**Calculated formation energy and band gap of crystals of space group Cm that contain selenium**

For 11 crystals of space group Cm that contain selenium, the formation energy and band gap were calculated with r2SCAN+rVV10 using VASP 6.6.1 and are given below.

| crystal | formation energy (eV/atom) | band gap (eV) |
|---|---|---|
| HfSn2Se3S3 | -0.87 | 0.68 |
| Sb3AsSeS2 | -0.06 | 0.00 |
| Al3PSeS2 | -0.73 | 1.96 |
| WMoTeSe3 | -0.54 | 0.93 |
| TiSn2Se3S3 | -0.76 | 0.28 |
| BiSb5Te6Se3 | -0.22 | 0.21 |
| In6Sn3Te11Se | -0.36 | 0.00 |
| Al3AsSeS2 | -0.43 | 0.00 |
| Mg2ZnCdSeS3 | -1.24 | 2.58 |
| Bi4AsTe2Se2Br | -0.32 | 0.40 |
| ZrSn2Se3S3 | -0.86 | 0.62 |

Of the crystals listed, Sb3AsSeS2 has the highest formation energy (-0.06 eV/atom) and Mg2ZnCdSeS3 the lowest (-1.24 eV/atom). The band gap and the formation energy tend to run in opposite directions: a larger band gap usually comes with a lower formation energy.

Al3PSeS2 does not follow this tendency: its band gap is larger than that of HfSn2Se3S3 (1.96 eV compared with 0.68 eV), yet its formation energy is higher (-0.73 eV/atom compared with -0.87 eV/atom). A mean formation energy of -0.27 eV/atom is found for the 3 crystals that contain arsenic, against -0.70 eV/atom for the remaining ones. The series TiSn2Se3S3 -0.76 eV/atom, ZrSn2Se3S3 -0.86 eV/atom, HfSn2Se3S3 -0.87 eV/atom differs in one element only, taken down its group, and the formation energy decreases throughout.